# The volume per atom and density of some crystals that contain bismuth

We calculated the volume per atom and density of 17 crystals that contain bismuth with PBEsol. The calculations were run in the unnamed plane-wave code. The results are in the table. The column with the mean atomic mass needs no calculation. The formula is enough to find it.

```
crystal         structure  mean atomic mass (u)  volume per atom (Å³)  density (g/cm³)
BaMn2Bi2           I4/mmm                   133                  27.3             8.10
CdSiBi2             I-42d                   140                  33.0             7.03
Li4Ag2BiSb          P-4m2                    72                  18.3             6.53
LaMnBiAs           I4/mmm                   119                  23.3             8.50
HfZnBi             P4/mmm                   151                  22.0            11.41
Nb6BiSb              Pm-3                   111                  18.3            10.06
AgBiS2               R-3m                    95                  21.2             7.45
B3BiO6                 C2                    34                  11.7             4.81
InBi                 Immm                   162                  29.0             9.27
AlGa2Cd3Bi3Te3         Cc                   126                  33.0             6.36
GaIn2Bi3            I-4m2                   154                  35.8             7.16
Al4In2BiAs4P         P3m1                    73                  25.3             4.80
In8Ag6BiSb             Cm                   119                  22.9             8.59
ScAl2BiO6              R3                    40                  10.4             6.46
Ge2BiSb3Te8            Cm                   124                  31.9             6.47
In2BiSb               R3m                   140                  36.2             6.42
Ta2Bi3N3O4          I-4m2                    91                  13.6            11.16
```

The volume per atom and the mean atomic mass tend to rise together. A crystal with a larger volume per atom usually has a higher mean atomic mass too. The trend does not hold for Ge2BiSb3Te8 and HfZnBi. Ge2BiSb3Te8 has a volume per atom of 31.9 Å³ and HfZnBi one of 22.0 Å³. Still, the mean atomic mass of Ge2BiSb3Te8 is lower: 124 u against 151 u. The same happens with In2BiSb and InBi. In2BiSb has a larger volume per atom than InBi, 36.2 Å³ compared with 29.0 Å³. Its mean atomic mass is lower, though: 140 u compared with 162 u. The largest volume per atom belongs to In2BiSb, with 36.2 Å³. The smallest volume per atom belongs to ScAl2BiO6, with 10.4 Å³.